The 7 hydrogen interstitials in this table are compared by maximum gap near the Fermi level and maximum shift of a host atom. The calculations used rev-vdW-DF2 and were run in VASP.

| crystal | crystal structure | defect | max. gap near the Fermi level (eV) | max. shift of a host atom (Å) |
|---|---|---|---|---|
| MoSeS | P-3m1 | H interstitial, +3.6% biaxial strain in the (0001) plane, cell of 25 atoms | 0.270 | 0.03 |
| WMoTe2Se2 | P3m1 | H interstitial, cell of 25 atoms | 0.325 | 0.06 |
| W2TeSe3 | P3m1 | H interstitial, cell of 25 atoms | 0.480 | 0.08 |
| MoTe2 | P6_3/mmc | H interstitial, cell of 25 atoms | 0.570 | 0.08 |
| AlB3N4 | Pm | H interstitial, cell of 33 atoms | 2.599 | 0.14 |
| SnS2 | CdI2 type | H interstitial, cell of 28 atoms | 1.005 | 0.20 |
| Tl4CdCl4O | I4/mmm | H interstitial, cell of 31 atoms | 2.351 | 0.60 |

There is a general tendency for the maximum gap near the Fermi level to be larger where the maximum shift of a host atom is larger. The tendency does not hold for the H interstitial in SnS2 and the H interstitial in AlB3N4. The maximum shift of a host atom of the H interstitial in SnS2, 0.20 Å, is larger than that of the H interstitial in AlB3N4, 0.14 Å, but its maximum gap near the Fermi level, 1.005 eV, is smaller than the 2.599 eV of the H interstitial in AlB3N4.